**Crystals of three elements compared by formation energy, mean nearest-neighbour distance and density**

The table lists the formation energy, mean nearest-neighbour distance and density of 9 crystals of three elements, calculated with PBEsol in the unnamed plane-wave code.

| crystal | structure | formation energy (eV/atom) | mean nearest-neighbour distance (Å) | density (g/cm³) |
|---|---|---|---|---|
| ZnAg3Pt4 | I4/mmm | -0.070 | 2.78 | 15.82 |
| TaWC2 | Pmm2 | -0.236 | 2.20 | 14.98 |
| Pd4Te7Se | R3 | -0.323 | 2.68 | 8.37 |
| ZrTi2Co2 | I4/mmm | 0.023 | 2.46 | 6.52 |
| BaTiO3 | Amm2 | -3.226 | 2.07 | 6.10 |
| Al2CdSe4 | I-4 | -0.775 | 2.44 | 4.53 |
| CaNiO2 | Cmcm | -1.896 | 1.99 | 4.45 |
| BaMgSi | P4/nmm | -0.434 | 3.00 | 3.86 |
| MgV2O6 | C2/m | -2.497 | 1.73 | 3.11 |

Of all entries, BaMgSi has the largest mean nearest-neighbour distance, at 3.00 Å, and MgV2O6 the smallest mean nearest-neighbour distance, at 1.73 Å. The formation energy and the mean nearest-neighbour distance tend to rise together: a higher formation energy usually comes with a larger mean nearest-neighbour distance. ZrTi2Co2 runs against this tendency: its formation energy is higher than that of BaMgSi (0.023 eV/atom against -0.434 eV/atom), yet its mean nearest-neighbour distance is smaller (2.46 Å against 3.00 Å).